Data set: formation energy and band gap of crystals that contain tellurium

For 9 crystals that contain tellurium, we report the formation energy and band gap as obtained from calculations with PBE, run in SIESTA 5.4.2. The column with the mean atomic mass is taken from the formula of each crystal rather than from the calculations.

| crystal | formation energy (eV/atom) | band gap (eV) | mean atomic mass (u) |
|---|---|---|---|
| Mg5TeSe3S (Imm2) | -1.2253 | 1.9 | 51.81 |
| BeTe (NiAs type) | 0.1748 | 0.0 | 68.31 |
| Ag6TeSI2 (C2) | -0.1334 | 0.5 | 106.07 |
| Bi2Sb2Te3Se3 (Cm) | -0.2684 | 0.5 | 128.12 |
| In2TeC (R3m) | 0.4662 | 0.0 | 92.31 |
| Zn3GeTeSe2S (Pm) | -0.4517 | 0.8 | 73.30 |
| Pd4Te5S3 (R3) | -0.1755 | 0.0 | 96.66 |
| Zn6TeSeS4 (P3m1) | -0.7406 | 0.3 | 60.59 |
| Pb3Te2S (P-3m1) | -0.4815 | 0.7 | 151.48 |

Taken together, the 4 crystals in the table that contain selenium reach a mean band gap of 0.9 eV, while the others average 0.2 eV. As a rule, though not without exceptions, the crystals whose formation energy is higher are those whose band gap is smaller. One departure from this trend is Zn3GeTeSe2S: its formation energy of -0.4517 eV/atom is higher than that of Zn6TeSeS4 (-0.7406 eV/atom), yet its band gap, 0.8 eV, is larger than the 0.3 eV of Zn6TeSeS4.